Here are 10 crystals that contain oxygen with their band gaps. The values were calculated with optB88-vdW, using VASP. For the crystal structures, a relaxation with another method, PBEsol, was done first. Only the mean atomic mass is not a calculated value here. It is taken from the formula of each crystal.

```
crystal,structure,mean atomic mass (u),band gap (eV)
Zr3HfO8,C2/m,48.3,3.747
Ce2ZrO6,P-3m1,51.9,1.772
SrHfAl2O6,P4/mmm,41.6,2.191
ZrTiO4,Pmn2_1,33.8,3.343
BaNb2PbO6,P4/mmm,62.6,0.000
HfTiO4,P2_12_12_1,48.4,2.599
RuPbO3,cubic perovskite,71.3,0.000
CdO,zinc blende,64.2,0.000
CdTiO3,R-3c,41.7,2.145
NaBiTeO,P4/nmm,93.9,0.250
```

Averaged over the 3 crystals that contain zirconium, the band gap is 2.954 eV. For the remaining crystals the mean is 1.026 eV. There is a tendency for a larger band gap to go with a lower mean atomic mass. It is a tendency, not a strict rule. The tendency does not hold for Zr3HfO8 and SrHfAl2O6. Although Zr3HfO8 has a larger band gap (3.747 eV against 2.191 eV), its mean atomic mass (48.3 u) is higher than that of SrHfAl2O6 (41.6 u). HfTiO4 and CdTiO3 go against the trend as well. The band gap of HfTiO4 is larger (2.599 eV compared with 2.145 eV), but its mean atomic mass (48.4 u) is higher than that of CdTiO3 (41.7 u).